## Values of band gap, transverse speed of sound and bulk modulus for a set of crystals of space group P6_3/mmc that contain nitrogen

All values in the table come from r2SCAN calculations in VASP, and they cover the band gap, transverse speed of sound and bulk modulus of 6 crystals of space group P6_3/mmc that contain nitrogen.

```
crystal  band gap (eV)  transverse speed of sound (km/s)  bulk modulus (GPa)
AlN              4.088                             6.247              226.88
MoN2             1.244                             5.468              350.49
TiN              0.000                             4.796              237.83
ScN              0.812                             4.555              171.04
WN2              1.417                             4.419              387.25
GaN              1.843                             3.788              164.76
```

As far as this table goes, knowing the bulk modulus tells you little about the band gap. Looking at band gap, AlN comes out highest at 4.088 eV and TiN lowest at 0.000 eV.